The table lists the minimum direct gap, density and volume per atom of 12 crystals that contain selenium, as calculated with PBE in VASP.

```
crystal       structure  minimum direct gap (eV)  density (g/cm³)  volume per atom (Å³)
Pb4SeS3            C2/m                    0.485             7.50                 27.80
Cd6HgTe6Se           Cm                    0.264             5.77                 35.34
Mg2Hg2Te3Se          Cm                    0.259             5.61                 33.74
MgHgSe2          P6_3mc                    0.232             5.51                 28.83
Zn3Te2Se         P6_3mc                    0.530             5.33                 27.55
ZnCdSe2             R3m                    0.609             5.22                 26.69
CaAl4PbSe8         P422                    2.650             4.44                 26.37
Cs2Se          P6_3/mmc                    1.838             4.36                 43.80
Y2MgSe4          spinel                    1.318             4.32                 28.47
SiSnSe4              P2                    0.979             4.25                 30.13
NaLi2HfCuSe4      P-42m                    2.476             4.12                 26.65
MgScSe2I          I-4m2                    1.815             3.89                 30.20
```

- When the crystals are compared by minimum direct gap, those with the larger values are mostly found to have a lower density.
- This does not hold for every pair. Pb4SeS3 has a larger minimum direct gap than MgHgSe2 (0.485 eV against 0.232 eV), but a higher density (7.50 g/cm³ against 5.51 g/cm³).
- A mean minimum direct gap of 0.252 eV is found for the 3 crystals that contain mercury, compared with 1.411 eV for the rest.